# Crystals of space group Cmm2 compared by minimum direct gaps

This table brings together 16 crystals of space group Cmm2 and their minimum direct gaps. The numbers come from PBE calculations run in VASP. The mean atomic mass is included for reference and follows from the formula alone.

\begin{tabular}{lrr}
\hline
crystal & minimum direct gap (eV) & mean atomic mass (u) \\
\hline
ZrAg2PbTe4 & 1.2 & 128.1 \\
CaZrAg2Te4 & 0.3 & 107.2 \\
ZrHf4Pb5O15 & 2.4 & 83.2 \\
ZrHf2Pb3O9 & 2.5 & 80.9 \\
Cs3Rb2KBr3Cl3 & 4.3 & 79.6 \\
Zn6Cd2Te2SeS5 & 0.8 & 69.5 \\
Na2Ag2TeO & 1.7 & 67.6 \\
Cu2Ag2SO & 0.6 & 65.1 \\
ZrTi2Pb3O9 & 2.9 & 63.5 \\
Li3NbTe2S2 & 1.2 & 54.1 \\
ZrHf2TiO8 & 2.5 & 52.0 \\
ZrHf2SiO8 & 2.6 & 50.4 \\
WMoO6 & 1.2 & 47.0 \\
ZrHfGe2O8 & 2.3 & 45.2 \\
Zr2HfTiO8 & 2.6 & 44.7 \\
CrWO6 & 0.9 & 41.5 \\
\hline
\end{tabular}

In this table, the minimum direct gap and the mean atomic mass show no clear relation to each other. The 3 crystals that contain sulfur have a mean minimum direct gap of 0.9 eV. The others average 2.1 eV.